# Log entry: lattice parameter a and density of crystals with the bcc structure

For 11 crystals with the bcc structure I ran PBE calculations in VASP to get the lattice parameter a and density. The values are in the table.

```
crystal,a (Å),density (g/cm³)
Pr,3.876,8.04
B,2.308,2.92
Br,3.766,4.97
Ir,3.112,21.18
Be,2.501,1.91
Ru,3.053,11.79
Yb,4.092,8.39
Pb,3.995,10.75
Ni,2.800,8.88
Cl,3.494,2.76
Cu,2.889,8.74
```

- Ir has the highest density in the table (21.18 g/cm³), and Be has the lowest density (1.91 g/cm³).
- There is no clear trend linking the lattice parameter a to the density across these rows.
- The lattice parameter a hardly separates Ir from Ru (3.112 Å against 3.053 Å), while the density does: 21.18 g/cm³ against 11.79 g/cm³.